Listed below are 12 crystals of two elements together with their formation energy, Drude plasma energy and maximum atomic spin moment. All values were calculated with PBE using VASP.

<table>
<tr><th>crystal</th><th>formation energy (eV/atom)</th><th>Drude plasma energy (eV)</th><th>max. spin moment of an atom (μB)</th></tr>
<tr><td>FePd3 (Cu3Au type)</td><td>−0.097</td><td>5.41</td><td>3.297</td></tr>
<tr><td>FeNi3 (Cu3Au type)</td><td>−0.086</td><td>5.87</td><td>2.900</td></tr>
<tr><td>CoAu3 (Cu3Au type)</td><td>0.218</td><td>6.20</td><td>1.919</td></tr>
<tr><td>CoAg (P-3m1)</td><td>0.254</td><td>6.37</td><td>1.738</td></tr>
<tr><td>Co3Ru (P-6m2)</td><td>0.131</td><td>5.68</td><td>1.715</td></tr>
<tr><td>Co2Cu (I4/mmm)</td><td>0.111</td><td>6.42</td><td>1.587</td></tr>
<tr><td>Co2Ir (I4/mmm)</td><td>0.072</td><td>6.35</td><td>1.537</td></tr>
<tr><td>VFe (CsCl type)</td><td>−0.140</td><td>5.43</td><td>1.125</td></tr>
<tr><td>Co3Ru (Cu3Au type)</td><td>0.163</td><td>6.41</td><td>1.033</td></tr>
<tr><td>NiPt (P4/nmm)</td><td>−0.036</td><td>6.30</td><td>0.729</td></tr>
<tr><td>Ni3Pt (Pmmm)</td><td>−0.044</td><td>6.04</td><td>0.703</td></tr>
<tr><td>TiAl (WC type)</td><td>−0.254</td><td>4.57</td><td>0.026</td></tr>
</table>

Among the listed crystals, the Drude plasma energy is highest for Co2Cu, at 6.42 eV, and lowest for TiAl, at 4.57 eV. Crystals with a higher formation energy tend to have a higher Drude plasma energy as well. CoAu3 and Co2Cu go against this. Although the formation energy of CoAu3 (0.218 eV/atom) is higher than that of Co2Cu (0.111 eV/atom), a lower Drude plasma energy is obtained for CoAu3: 6.20 eV against 6.42 eV. For Co3Ru (P-6m2) and NiPt, too, the tendency does not hold. The formation energy of Co3Ru (P-6m2) is higher (0.131 eV/atom against −0.036 eV/atom), but a Drude plasma energy of 5.68 eV is calculated for Co3Ru (P-6m2), which is lower than the 6.30 eV obtained for NiPt. The 6 crystals that contain cobalt have a mean Drude plasma energy of 6.24 eV, the others one of 5.60 eV.